Computed Fermi velocity and mean nearest-neighbour distance for crystals of space group I4mm

We calculated the Fermi velocity and mean nearest-neighbour distance of 14 crystals of space group I4mm. The method was PBEsol. The calculations ran in VASP. The column with the mean atomic mass needs no calculation. The formula determines it.

<table>
<tr><th>crystal</th><th>mean Fermi velocity (×10⁵ m/s)</th><th>mean atomic mass (u)</th><th>mean nearest-neighbour distance (Å)</th></tr>
<tr><td>MnFeCo</td><td>2.767</td><td>57</td><td>2.41</td></tr>
<tr><td>AlWMo</td><td>3.547</td><td>102</td><td>2.67</td></tr>
<tr><td>YZnPt</td><td>5.252</td><td>116</td><td>2.80</td></tr>
<tr><td>MnCoNi</td><td>1.833</td><td>58</td><td>2.38</td></tr>
<tr><td>NiCuSn</td><td>7.349</td><td>80</td><td>2.59</td></tr>
<tr><td>LaBC</td><td>3.122</td><td>54</td><td>1.81</td></tr>
<tr><td>FeCoPt</td><td>2.939</td><td>103</td><td>2.49</td></tr>
<tr><td>InFeMo</td><td>2.759</td><td>89</td><td>2.57</td></tr>
<tr><td>CoNiPt</td><td>3.207</td><td>104</td><td>2.49</td></tr>
<tr><td>InAuSi</td><td>10.141</td><td>113</td><td>2.80</td></tr>
<tr><td>CuSnO2</td><td>3.145</td><td>54</td><td>2.04</td></tr>
<tr><td>GaAgSn</td><td>10.702</td><td>99</td><td>2.89</td></tr>
<tr><td>TaWGe</td><td>4.669</td><td>146</td><td>2.74</td></tr>
<tr><td>ZrTaCu</td><td>3.255</td><td>112</td><td>2.77</td></tr>
</table>

- Crystals with a larger mean nearest-neighbour distance mostly have a higher Fermi velocity as well.
- The tendency does not hold for InFeMo and CuSnO2. The mean nearest-neighbour distance of InFeMo is 2.57 Å, that of CuSnO2 is 2.04 Å. The Fermi velocity of InFeMo is 2.759 ×10⁵ m/s, that of CuSnO2 is 3.145 ×10⁵ m/s, so it is lower for InFeMo.
- The mean nearest-neighbour distance of NiCuSn is 2.59 Å, close to the 2.57 Å of InFeMo. Yet the Fermi velocity of NiCuSn is 7.349 ×10⁵ m/s, while that of InFeMo is 2.759 ×10⁵ m/s.
- GaAgSn has the largest mean nearest-neighbour distance, with 2.89 Å. LaBC has the smallest, with 1.81 Å.